Calculations with PBEsol in GPAW 26.7.0 gave the density of states near the Fermi level and work function of 12 films that contain titanium, which are collected in the table below.

```
crystal         crystal structure                     film  DOS within 0.2 eV of the Fermi level (states/eV per atom)  work function (eV)
Ti3Ta2(0001)                    –  12 Å, Ta at the surface                                                       1.63                 5.0
TiCoNiSi2(100)              I-4m2                    5.4 Å                                                       1.17                 4.7
TiWSi2Ge2(100)                 C2                    8.3 Å                                                       0.56                 4.5
HfTiZn(001)                     –  11 Å, Hf at the surface                                                       0.82                 4.3
TiAlCoCu(110)                P4mm                    7.9 Å                                                       0.72                 4.3
TiS(10-10)              NiAs type                   11.1 Å                                                       0.81                 4.0
TiAg(0001)                      –   9 Å, Ag at the surface                                                       1.08                 4.0
HfTiSi2(100)                    –   7 Å, Hf at the surface                                                       0.51                 3.7
ZrTiCo2(110)                    –   8 Å, Zr at the surface                                                       0.77                 3.6
TiMoN2(11-20)               P-6m2                    7.0 Å                                                       0.65                 3.5
ZrHf2TiN4(010)               C2/m                    7.9 Å                                                       0.56                 3.3
HfTi4N5(010)                 Immm                    6.4 Å                                                       0.40                 2.8
```

Crystals with a larger work function tended to have a higher density of states near the Fermi level as well. This tendency did not hold for TiWSi2Ge2(100) and TiS(10-10). Although TiWSi2Ge2(100) had the larger work function (4.5 eV against 4.0 eV), its density of states near the Fermi level of 0.56 states/eV per atom was lower than the 0.81 states/eV per atom of TiS(10-10).